# Data set of point defects in crystals that contain chlorine with change in volume per atom and distance to the site's neighbours

This table lists 6 point defects in crystals that contain chlorine with their change in volume per atom and distance to the site's neighbours. All values were calculated with PBE+D3(BJ) in VASP.

| crystal | crystal structure | defect | change in volume (%) | mean distance to neighbours (Å) |
|---|---|---|---|---|
| MgCl2 | R-3m | 3.12% Se, +2% biaxial strain in the (0001) plane | -0.12 | 2.61 |
| ZrNCl | R-3m | Se-doped, cell of 24 atoms | 0.70 | 3.00 |
| BiSCl | Pnma | Mg-doped, cell of 24 atoms | -1.55 | 2.59 |
| ZnCd2Cl6 | P-3m1 | 25% Ga | -0.70 | 2.61 |
| ZrCl4 | P2/c | I-doped, cell of 30 atoms | 2.73 | 2.93 |
| HfCl4 | P2/c | S-doped, cell of 30 atoms | -0.34 | 2.58 |

A larger distance to the site's neighbours usually goes with a larger change in volume per atom in this table, with some exceptions. For Se-doped ZrNCl and I-doped ZrCl4 the tendency is reversed: distance to the site's neighbours 3.00 Å against 2.93 Å, change in volume per atom 0.70 % against 2.73 %, so Se-doped ZrNCl has the larger distance to the site's neighbours but the smaller change in volume per atom. At the top end of the change in volume per atom range stands I-doped ZrCl4 with 2.73 %. The bottom end is Mg-doped BiSCl with -1.55 %.